# Point defects in crystals that contain nitrogen: maximum atomic spin moment and maximum gap near the Fermi level

Below are maximum atomic spin moment and maximum gap near the Fermi level for 11 point defects in crystals that contain nitrogen. They come from calculations with PBE0, carried out in VASP. All structures had first been relaxed using PBE.

| crystal | crystal structure | defect | max. spin moment of an atom (μB) | max. gap near the Fermi level (eV) |
|---|---|---|---|---|
| GaInN2 | P3m1 | In vacancy (site 2 of 3), cell of 35 atoms | 0.553 | 1.12 |
| GaIn3N4 | P3m1 | Ga vacancy, cell of 31 atoms | 0.587 | 1.72 |
| AlIn2N3 | Cmc2_1 | Al vacancy, cell of 23 atoms | 0.558 | 1.78 |
| Al4GaInN6 | P3m1 | Hg-doped, cell of 36 atoms | 0.294 | 1.96 |
| Sc5In2N7 | C2/m | Sc vacancy (site 2 of 3), cell of 41 atoms | 0.266 | 2.00 |
| AlN | wurtzite | Si-doped, cell of 36 atoms | 0.231 | 2.21 |
| Ga3AlN4 | P3m1 | C-doped, cell of 32 atoms | 0.320 | 2.53 |
| AlBN2 | R3m | N vacancy (next to 1 B), cell of 27 atoms | 0.274 | 2.85 |
| Al4GaN5 | C2/m | N interstitial, cell of 31 atoms | 0.247 | 2.89 |
| Li16Nb2N8O | R-3 | Li vacancy (next to 6 Li, 3 N and 1 O), cell of 26 atoms | 0.223 | 3.88 |
| Si3N4 | I-43d | Al-doped, cell of 28 atoms | 0.077 | 5.10 |

The Ga vacancy in GaIn3N4 has the largest maximum atomic spin moment here, at 0.587 μB, and Al-doped Si3N4 the smallest, at 0.077 μB. There is a tendency for the maximum atomic spin moment to go down as the maximum gap near the Fermi level goes up, with some exceptions.

For C-doped Ga3AlN4 and the Sc vacancy in Sc5In2N7 the order is different: C-doped Ga3AlN4 has the larger maximum gap near the Fermi level (2.53 eV versus 2.00 eV), while its maximum atomic spin moment (0.320 μB) is larger than that of the Sc vacancy in Sc5In2N7 (0.266 μB). Taking the 5 crystals that contain indium separately, their mean maximum atomic spin moment comes to 0.452 μB, while the others average 0.229 μB.